**Calculated formation energy, effective hole mass and minimum direct gap of crystals that contain sulfur**

The table lists the formation energy, effective hole mass and minimum direct gap of 11 crystals that contain sulfur, calculated with r2SCAN in VASP.

\begin{tabular}{lrrrr}
\hline
crystal & structure & formation energy (eV/atom) & hole mass (mₑ) & minimum direct gap (eV) \\
\hline
Zn6TeSe3S2 & P3m1 & -0.806 & 0.3 & 0.821 \\
Zn2HgSe2S & Imm2 & -0.642 & 0.2 & 0.848 \\
LaAlS3 & R-3c & -1.814 & 0.5 & 1.780 \\
LuCuSeS & I4\_1md & -1.323 & 0.7 & 1.864 \\
ZnAl4As4S & R3m & -0.697 & 0.3 & 1.910 \\
CsCu3S2 & P-3m1 & -0.636 & 0.7 & 1.965 \\
Al4CdAs4S & R3m & -0.679 & 0.3 & 2.059 \\
ThCuAgS3 & Cmcm & -1.179 & 0.9 & 2.099 \\
AlInS3 & Cm & -0.954 & 1.4 & 2.179 \\
Mg6TeS5 & C2 & -1.529 & 1.0 & 3.190 \\
Zn3Al2S6 & R3 & -1.106 & 1.2 & 3.200 \\
\hline
\end{tabular}

Effective hole mass and minimum direct gap tend to rise together, with a larger effective hole mass mostly paired with a larger minimum direct gap. One exception is LuCuSeS. Its effective hole mass is larger than that of Al4CdAs4S, 0.7 mₑ against 0.3 mₑ, but its minimum direct gap is smaller, 1.864 eV against 2.059 eV.